The minimum direct gap and formation energy shown below for 12 crystals that contain titanium were calculated with PBEsol, with every run done in Quantum ESPRESSO.

<table>
<tr><th>crystal</th><th>structure</th><th>minimum direct gap (eV)</th><th>formation energy (eV/atom)</th></tr>
<tr><td>Zr2HfTiO8</td><td>C222</td><td>3.1</td><td>-3.422</td></tr>
<tr><td>Zr2HfTiO8</td><td>R-3m</td><td>2.1</td><td>-3.357</td></tr>
<tr><td>Cs2TiF6</td><td>P-3m1</td><td>5.1</td><td>-3.308</td></tr>
<tr><td>SrTiO3</td><td>cubic perovskite</td><td>2.2</td><td>-3.277</td></tr>
<tr><td>Zr2TiSiO8</td><td>C2/m</td><td>1.5</td><td>-3.105</td></tr>
<tr><td>Mg4ZrTiO8</td><td>C2/m</td><td>3.0</td><td>-2.986</td></tr>
<tr><td>Ba2TiPbO6</td><td>Amm2</td><td>1.3</td><td>-2.486</td></tr>
<tr><td>PbTiO3</td><td>R3m</td><td>2.3</td><td>-2.401</td></tr>
<tr><td>Sc3Ti2N3O4</td><td>Immm</td><td>0.5</td><td>-2.315</td></tr>
<tr><td>CdTiO3</td><td>R-3c</td><td>2.1</td><td>-2.314</td></tr>
<tr><td>TiRuBi2O6</td><td>R-3</td><td>0.6</td><td>-1.612</td></tr>
<tr><td>TiZnGaIr</td><td>F-43m</td><td>0.6</td><td>-0.520</td></tr>
</table>

There is a general trend for the minimum direct gap to fall as the formation energy rises, although it does not hold for every crystal. Mg4ZrTiO8 goes against the trend when set beside Zr2HfTiO8 (R-3m). Its formation energy is higher, -2.986 eV/atom against -3.357 eV/atom, while its minimum direct gap is larger, 3.0 eV against 2.1 eV. With almost equal formation energy, -3.357 eV/atom for Zr2HfTiO8 (R-3m) and -3.308 eV/atom for Cs2TiF6, the two crystals still differ clearly in minimum direct gap: 2.1 eV and 5.1 eV. The largest minimum direct gap in the table, 5.1 eV, is found for Cs2TiF6. At the other end, Sc3Ti2N3O4 has the smallest minimum direct gap, 0.5 eV.